Results for crystals of space group I-4m2: basal-plane Drude plasma energy, density of states near the Fermi level and c-axis product of resistivity and mean free path

This memo covers 7 crystals of space group I-4m2. For each one the table gives basal-plane Drude plasma energy, density of states near the Fermi level and c-axis product of resistivity and mean free path, as calculated with PBEsol in GPAW 26.7.0.

| crystal | basal-plane Drude plasma energy (eV) | DOS within 0.2 eV of the Fermi level (states/eV per atom) | c-axis product of resistivity and mean free path (×10⁻¹⁶ Ω m²) |
|---|---|---|---|
| PdPtGe | 5.54 | 0.276 | 6.54 |
| SiSn | 9.50 | 0.398 | 7.95 |
| VWC | 4.44 | 0.665 | 29.41 |
| TiGa2Ag | 4.37 | 0.685 | 7.51 |
| VMoC | 4.25 | 0.708 | 32.04 |
| TiAl2Ag | 4.20 | 0.760 | 7.39 |
| TiAgRu2 | 4.14 | 1.013 | 16.88 |

Sorting by basal-plane Drude plasma energy mostly sorts by density of states near the Fermi level in reverse: crystals with a higher basal-plane Drude plasma energy generally show a lower density of states near the Fermi level. Compare SiSn with PdPtGe: SiSn has the higher basal-plane Drude plasma energy, 9.50 eV against 5.54 eV, and still its density of states near the Fermi level is higher, 0.398 states/eV per atom against 0.276 states/eV per atom. Averaged over the 3 crystals that contain titanium, the density of states near the Fermi level is 0.819 states/eV per atom. The others average 0.512 states/eV per atom.